### Table of Young's modulus, formation energy and Debye temperature for crystals that contain arsenic

The Young's modulus, formation energy and Debye temperature given here for 13 crystals that contain arsenic came from PBE calculations run in VASP.

```
crystal,Young's modulus (GPa),formation energy (eV/atom),elastic Debye temperature (K)
RuAs4 (P2_1/c),164,-0.147,380.3
B6Sb3AsP2 (P31m),243,0.182,597.4
Na2PdAs2 (Cmcm),20,-0.442,154.6
Al4As3P (R3m),104,-0.517,413.3
Al2Ga2SbAs3 (Pm),91,-0.328,323.6
InAs (wurtzite),62,-0.233,229.9
Al3SbAsP (Imm2),93,-0.378,372.0
GaIn4As5 (Imm2),69,-0.253,246.9
AlInSbAs (Pm),66,-0.207,250.2
AlInAs2 (P-4m2),80,-0.349,292.3
Na4Au2SbAs (Amm2),35,-0.478,176.0
Y2AsPO8 (I-4m2),144,-2.717,501.2
AlGaIn2As4 (P-4m2),78,-0.309,277.9
```

- A higher Young's modulus tended to go with a higher Debye temperature in this table.
- RuAs4 and Al4As3P did not fit this. The Young's modulus of RuAs4 was higher (164 GPa against 104 GPa), but its Debye temperature, 380.3 K, was lower than the 413.3 K of Al4As3P.
- B6Sb3AsP2 came out with the highest Debye temperature (597.4 K), while Na2PdAs2 had the lowest (154.6 K).